Calculated distance to the site's neighbours and change in volume per atom of bismuth-doped crystals

The following table presents calculated values of the distance to the site's neighbours and change in volume per atom for 14 bismuth-doped crystals. The calculations were performed in VASP with r2SCAN.

```
crystal      crystal structure                      defect  mean distance to neighbours (Å)  change in volume (%)
SiC                       P3m1  Bi-doped, cell of 40 atoms                            2.152                  3.40
SiGe3O8                     P2  Bi-doped, cell of 24 atoms                            2.155                  7.73
Sr3HfTi2O9               P-3m1  Bi-doped, cell of 30 atoms                            2.165                  5.59
Hf3SnO8                   Immm  Bi-doped, cell of 24 atoms                            2.200                  2.77
MgZn3O4                   P3m1  Bi-doped, cell of 32 atoms                            2.226                  4.77
TiSnO3                    P4mm  Bi-doped, cell of 30 atoms                            2.368                  0.12
TaNbVN3                     R3  Bi-doped, cell of 24 atoms                            2.394                  3.82
Si7Ge2C3                    Cm  Bi-doped, cell of 36 atoms                            2.568                  2.27
CdCu2SnS4                I-42m  Bi-doped, cell of 32 atoms                            2.638                  1.59
Ga3CuAs2Te2              P-4m2  Bi-doped, cell of 32 atoms                            2.669                  2.18
La2SnS5                   Pbam  Bi-doped, cell of 32 atoms                            2.766                  1.09
Nb3Pb                    Pm-3n  Bi-doped, cell of 32 atoms                            3.009                  0.09
SnPb4Te5                  R-3m  Bi-doped, cell of 30 atoms                            3.207                 -0.28
Sb                        R-3m  Bi-doped, cell of 32 atoms                            3.224                  0.64
```

The distance to the site's neighbours ranges from 2.152 Å for Bi-doped SiC to 3.224 Å for Bi-doped Sb. In most cases, a larger distance to the site's neighbours is accompanied by a smaller change in volume per atom. Compared with Bi-doped TiSnO3, Bi-doped Ga3CuAs2Te2 has the larger distance to the site's neighbours (2.669 Å against 2.368 Å) and nevertheless the larger change in volume per atom (2.18 % against 0.12 %), contrary to the tendency. Another case of this kind concerns Bi-doped Sr3HfTi2O9 and Bi-doped SiC. Of the two, Bi-doped Sr3HfTi2O9 has the larger distance to the site's neighbours, 2.165 Å as opposed to 2.152 Å, whereas its change in volume per atom is larger: 5.59 % against 3.40 % for Bi-doped SiC. A mean distance to the site's neighbours of 2.223 Å is found for the 5 crystals that contain oxygen, compared with 2.736 Å for the rest of the table. Bi-doped SiC and Bi-doped SiGe3O8 have nearly the same distance to the site's neighbours (2.152 Å and 2.155 Å), yet their change in volume per atom differs clearly (3.40 % against 7.73 %).